### Calculated minimum direct gaps, crystals of space group P4/mmm that contain oxygen

For 9 crystals of space group P4/mmm that contain oxygen, the minimum direct gaps were calculated with AM05 using SIESTA 5.4.2. The results are tabulated below. Geometry: relaxed with PBE prior to the calculations recorded here. The column for mean atomic mass came from the chemical formula alone, not from any calculation.

```
crystal    mean atomic mass (u)  minimum direct gap (eV)
Mg2ZrTiO6                    28                      1.0
Ca2ZrTiO6                    32                      1.9
BaSrTi2O6                    42                      1.9
KLaTi2O6                     37                      2.0
Sr2ZrTiO6                    41                      2.1
Ba2ZrTiO6                    51                      2.2
ZrSnPb2O6                    72                      2.2
ZrHfPb2O6                    78                      2.3
BaSrHf2O6                    68                      3.8
```

Of the crystals in the table, BaSrHf2O6 had the largest minimum direct gap (3.8 eV) and Mg2ZrTiO6 the smallest minimum direct gap (1.0 eV). In most cases, a crystal with a higher mean atomic mass also showed a larger minimum direct gap. One case ran the other way: BaSrTi2O6, with the higher mean atomic mass (42 u against 37 u for KLaTi2O6), had a minimum direct gap of 1.9 eV, smaller than the 2.0 eV of KLaTi2O6. The mean minimum direct gap was 1.9 eV among the 6 crystals that contain titanium and 2.8 eV among the rest. Whether every one of these crystals can actually be made was not settled by the calculations, and some are known only on paper.